The table below lists the density and band gap of 19 crystals that contain oxygen, all calculated with LDA+U in SIESTA 5.4.2.

```
crystal,density (g/cm³),band gap (eV)
Ti2SnPb3O9 (P4mm),8.607,1.971
SrHfTiPbO6 (I-4),8.199,2.787
Ba2HfTiO6 (Fm-3m),7.529,2.602
HfTiSn2O6 (Amm2),7.168,1.976
NiO (rock salt),7.020,1.220
HfTiSn2O8 (P-1),7.002,2.245
Ba2TiSnO6 (P4/mmm),6.777,2.308
Sr2ZrSnO6 (I4/m),6.037,3.991
ZrSnO4 (I4_1/amd),5.864,2.468
TiSiSn2O8 (P-1),5.846,2.175
HfTi3O8 (Immm),5.786,2.254
Ca2TiSnO6 (Amm2),4.651,2.722
SiO2 (Pbcn),4.408,5.964
MoO3 (Ama2),4.043,1.321
Ti2CO2 (I-4m2),3.828,0.820
Mg2CrMoO8 (Amm2),3.710,2.793
HfSiO4 (P6_3mc),3.326,5.349
Na2FeO3 (Cmc2_1),3.112,0.557
CaMgC2O6 (R-3),3.005,4.933
```

The band gap does not follow the density in any recognizable way across these crystals. For the 10 entries that contain titanium, the mean density comes to 6.539 g/cm³. The other entries average 4.503 g/cm³. The highest density in the table belongs to Ti2SnPb3O9 (8.607 g/cm³), and the lowest to CaMgC2O6 (3.005 g/cm³).